The density and volume per atom shown here for 11 crystals of space group P4/mmm that contain oxygen come from MACE-MPA-0+D3(BJ) calculations run in MACE. Unlike the other columns, the mean atomic mass comes directly from the formula.

```
crystal,density (g/cm³),volume per atom (Å³),mean atomic mass (u)
TaAlPb2O6,9.6,12.475,71.83
BaHf2PbO6,9.2,14.403,79.75
YBi2BrO4,7.8,17.233,81.35
BaTi2PbO6,7.1,12.605,53.63
BaZr2PbO6,6.9,14.926,62.30
YSb2BrO4,6.2,15.882,59.54
Ba2ScNbO6,5.9,14.297,50.85
MgZnO2,5.2,9.679,30.42
Sr2ZrTiO6,5.1,13.251,41.03
Li2TaNbO6,5.1,12.427,38.37
Na2Si2O5,3.5,9.659,20.24
```

Volume per atom ranges from 9.659 Å³ for Na2Si2O5 to 17.233 Å³ for YBi2BrO4. As a rule, a higher mean atomic mass goes with a larger volume per atom in this table, though not in every case.

TaAlPb2O6 and Ba2ScNbO6 go against this tendency. The mean atomic mass of TaAlPb2O6 is higher (71.83 u against 50.85 u), but its volume per atom is smaller (12.475 Å³ against 14.297 Å³). Down the group, with all else equal, the volume per atom shows no steady trend: BaTi2PbO6 12.605 Å³, BaZr2PbO6 14.926 Å³, BaHf2PbO6 14.403 Å³.